Calculated electronic permittivity and volume per atom of crystals that contain germanium

For each of 8 crystals that contain germanium, the table records the electronic permittivity and volume per atom as calculated with PBEsol in the unnamed plane-wave code.

| crystal | electronic relative permittivity | volume per atom (Å³) |
|---|---|---|
| MgGeO3 (Cmcm) | 4.02 | 9.176 |
| HfSi3Ge2N8 (Pm) | 5.19 | 11.970 |
| Si3GeN4O2 (P1) | 3.58 | 12.395 |
| CaGeO3 (R-3) | 3.86 | 11.573 |
| SiGe5N8 (I-4) | 5.60 | 11.002 |
| ZrGePb2O6 (Amm2) | 5.97 | 13.484 |
| SiGeO4 (P2_1/c) | 4.81 | 8.006 |
| SiGe5N8 (R-3m) | 6.62 | 9.663 |

No crystal in the table exceeds the volume per atom of ZrGePb2O6, which is 13.484 Å³, and none falls below that of SiGeO4, which is 8.006 Å³. No consistent connection between the volume per atom and the electronic permittivity can be seen among these crystals. It should be borne in mind that calculations of this sort cannot establish whether all of these crystals can be made. Some exist only on paper.